# Carbon vacancies in crystals that contain carbon: maximum shift of a host atom and outward shift of the neighbours

The maximum shift of a host atom and outward shift of the neighbours given here for 17 carbon vacancies in crystals that contain carbon are computed values. They come from MACE-MPA-0 calculations carried out with MACE 0.3.16.

| crystal | crystal structure | defect | max. shift of a host atom (Å) | mean outward shift of neighbours (Å) |
|---|---|---|---|---|
| Nb2WSi3C6 | P3m1 | C vacancy (site 5 of 6), cell of 47 atoms | 0.230 | -0.216 |
| TaSiC2 | P3m1 | C vacancy (next to 4 Ta), cell of 31 atoms | 0.152 | -0.144 |
| Si5Ge2C | Pmm2 | C vacancy, cell of 31 atoms | 0.195 | -0.096 |
| Si5SnC6 | P31m | C vacancy (site 2 of 3), cell of 35 atoms | 0.276 | -0.073 |
| MgZrCu2C2 | P4/mmm | C vacancy, cell of 23 atoms | 0.075 | -0.068 |
| Si4GeSnC4 | R3m | C vacancy (site 2 of 4), cell of 29 atoms | 0.204 | 0.001 |
| Nb3CN2 | P-6m2 | C vacancy, cell of 23 atoms | 0.048 | 0.024 |
| Nb2GaC | P6_3/mmc | C vacancy, cell of 31 atoms | 0.034 | 0.028 |
| HfSi7C8 | Pm | C vacancy (site 7 of 8), cell of 31 atoms | 0.451 | 0.059 |
| Al4C3 | C2/m | C vacancy (5-fold site), +1.2% biaxial strain in the (11-20) plane, cell of 27 atoms | 0.259 | 0.071 |
| HfNbC2 | R-3m | C vacancy, cell of 27 atoms | 0.118 | 0.095 |
| ZrNbC2 | R-3m | C vacancy, cell of 27 atoms | 0.127 | 0.098 |
| TiVC2 | P4/mmm | C vacancy (next to 4 Ti and 2 V), cell of 31 atoms | 0.156 | 0.102 |
| Zr2Al4C5 | R-3m | C vacancy (next to 3 Al and 3 Zr), cell of 43 atoms | 0.154 | 0.108 |
| HfTi2MoC4 | P2/m | C vacancy (next to 1 Hf, 2 Mo and 3 Ti), cell of 31 atoms | 0.159 | 0.127 |
| NbMoCN | P3m1 | C vacancy, cell of 35 atoms | 0.271 | 0.133 |
| Nb4P3C | P3m1 | C vacancy (site 2 of 2), cell of 47 atoms | 0.206 | 0.162 |

The maximum shift of a host atom of the C vacancy in HfSi7C8 is the largest in this set, at 0.451 Å. At the other end, the C vacancy in Nb2GaC has a maximum shift of a host atom of 0.034 Å. No clear trend links the maximum shift of a host atom to the outward shift of the neighbours here. The 6 crystals that contain silicon have a mean maximum shift of a host atom of 0.251 Å. For the others, the mean is 0.146 Å.